The table below lists the ionisation energy, electron affinity and minimum direct gap of 11 films with (11-20) faces. I calculated all values with PBE in Quantum ESPRESSO.

| crystal | crystal structure | film | ionisation energy (eV) | electron affinity (eV) | minimum direct gap (eV) |
|---|---|---|---|---|---|
| MgZnCdTe3(11-20) | P3m1 | 9.1 Å | 5.4 | 3.67 | 1.770 |
| SiGeSn2(11-20) | P3m1 | 4.3 Å, H-capped | 5.3 | 3.16 | 2.472 |
| LiScS2(11-20) | R-3m | 3.7 Å | 6.3 | 3.37 | 2.909 |
| K2BrCl(11-20) | R-3m | 4.6 Å | 5.9 | 1.65 | 4.213 |
| Hg2PBr(11-20) | R3m | 6.5 Å | 5.8 | 3.92 | 1.861 |
| GaAgSbCl(11-20) | R3m | 4.4 Å | 5.5 | 3.43 | 2.159 |
| Sr2NF(11-20) | R-3m | 7.6 Å | 2.4 | 1.87 | 0.565 |
| ZnGeO3(11-20) | R3c | 7.6 Å | 7.2 | 5.63 | 1.635 |
| AlGa2As2P(11-20) | P3m1 | 10.0 Å | 5.2 | 4.27 | 1.252 |
| GaInAsP(11-20) | R3m | 10.4 Å | 5.1 | 4.07 | 0.992 |
| Cs2PdC2(11-20) | P-3m1 | 8.6 Å | 2.4 | 1.61 | 1.347 |

K2BrCl(11-20) and Hg2PBr(11-20) have nearly the same ionisation energy (5.9 eV and 5.8 eV) but clearly different minimum direct gaps (4.213 eV and 1.861 eV). A higher ionisation energy tends to come with a larger minimum direct gap here, although the pattern is not strict. Compare ZnGeO3(11-20) with SiGeSn2(11-20): with ionisation energy values of 7.2 eV and 5.3 eV, the ionisation energy of ZnGeO3(11-20) is higher. Its minimum direct gap, however, is smaller, at 1.635 eV against 2.472 eV.